For 9 crystals of two elements we calculated the maximum zone-centre phonon frequency without LO shift, minimum optical phonon frequency and density of states near the Fermi level with rVV10 in VASP, and the table collects the results.

| crystal | max. phonon at Γ, no LO shift (cm⁻¹) | min. optical phonon at Γ (cm⁻¹) | DOS within 0.2 eV of the Fermi level (states/eV per atom) |
|---|---|---|---|
| PdSn (NiAs type) | 196.8 | 93.21 | 0.54 |
| AlGa (P4/mmm) | 225.8 | 118.99 | 0.40 |
| TiSn (NiAs type) | 246.9 | 114.67 | 0.65 |
| WSe3 (ReO3 type) | 212.8 | -78.45 | 0.76 |
| NbN (NiAs type) | 627.1 | 164.78 | 0.20 |
| FeSi2 (P4/mmm) | 532.6 | 224.30 | 0.40 |
| TiAl3 (I4/mmm) | 351.0 | 197.55 | 0.44 |
| CoSn (NiAs type) | 203.3 | 136.35 | 1.02 |
| WSi2 (I4/mmm) | 429.7 | 251.91 | 0.10 |

As a rough pattern, crystals with a higher maximum zone-centre phonon frequency without LO shift tend to have a lower density of states near the Fermi level, though not every pair follows it. Not every pair fits. For WSe3 the maximum zone-centre phonon frequency without LO shift is 212.8 cm⁻¹ and for PdSn it is 196.8 cm⁻¹, so WSe3 is ahead there. Its density of states near the Fermi level, however, is higher: 0.76 states/eV per atom for WSe3, 0.54 states/eV per atom for PdSn. The density of states near the Fermi level spans from 0.10 states/eV per atom for WSi2 up to 1.02 states/eV per atom for CoSn.

The negative numbers in the frequency column aren't really negative. They stand for imaginary frequencies, and an imaginary frequency tells you the structure is not stable as it is built here.